## Calculation results for crystals of four elements, Young's modulus and maximum zone-centre phonon frequency without LO shift

UPET 0.3.1 was used with PET-OMAD-S to calculate the Young's modulus and maximum zone-centre phonon frequency without LO shift of 7 crystals of four elements. The table gives the results.

```
crystal      structure  Young's modulus (GPa)  max. phonon at Γ, no LO shift (cm⁻¹)
TiTa2NbRu4        Cmmm                 196.34                                253.29
CdHg4Te4Se         R3m                  32.62                                160.83
Mg2Hg2Te3Se       Fmm2                  29.41                                267.23
HfTaWC3           I4mm                 361.66                                686.29
TiTaSi2Ge2        F222                 259.58                                371.27
Mg2CdHgSe4        Pmm2                  35.94                                275.44
Si4GeSnN8           Pm                 205.24                               1039.02
```

HfTaWC3 has the highest Young's modulus in the table, at 361.66 GPa. Mg2Hg2Te3Se has the lowest, at 29.41 GPa. In most pairs of crystals, the one with the higher maximum zone-centre phonon frequency without LO shift also has the higher Young's modulus. Check Mg2Hg2Te3Se and TiTa2NbRu4 for yourself. Mg2Hg2Te3Se has the higher maximum zone-centre phonon frequency without LO shift (267.23 cm⁻¹, against 253.29 cm⁻¹ for TiTa2NbRu4), yet its Young's modulus (29.41 GPa) is lower than that of TiTa2NbRu4 (196.34 GPa). Of the crystals listed, 3 contain selenium. Their Young's modulus averages 32.66 GPa, against 255.71 GPa for the others.